**Calculated band gaps for crystals that contain gallium**

Listed here are 11 crystals that contain gallium together with their band gaps. The values were computed with LDA in CP2K 2026.2. The crystal structures had been relaxed beforehand with a different method, PBEsol. Unlike the other columns, the mean atomic mass was not calculated but derived from the formula.

| crystal | structure | mean atomic mass (u) | band gap (eV) |
|---|---|---|---|
| GaIn | CsCl type | 92.27 | 0.00 |
| Ga3In2As5 | R3m | 81.34 | 0.00 |
| ZrGa2Fe2 | I4/mmm | 68.47 | 0.00 |
| Ga3AlAs4 | R3m | 66.98 | 0.52 |
| Ga3SbS4 | I4/mmm | 57.40 | 0.00 |
| GaN | zinc blende | 41.87 | 1.72 |
| K3GaF6 | Fm-3m | 30.10 | 5.69 |
| AlGaO3 | R3c | 28.94 | 3.83 |
| Sc2GaBN4 | P3m1 | 28.31 | 2.10 |
| Al2Ga2SiO8 | C2/m | 26.88 | 3.24 |
| AlGaB3N5 | R3m | 19.92 | 2.38 |

A higher mean atomic mass mostly goes together with a smaller band gap in this table. An exception is found in K3GaF6 and AlGaB3N5: the mean atomic mass of K3GaF6 is higher (30.10 u against 19.92 u), but its band gap of 5.69 eV is larger than the 2.38 eV of AlGaB3N5.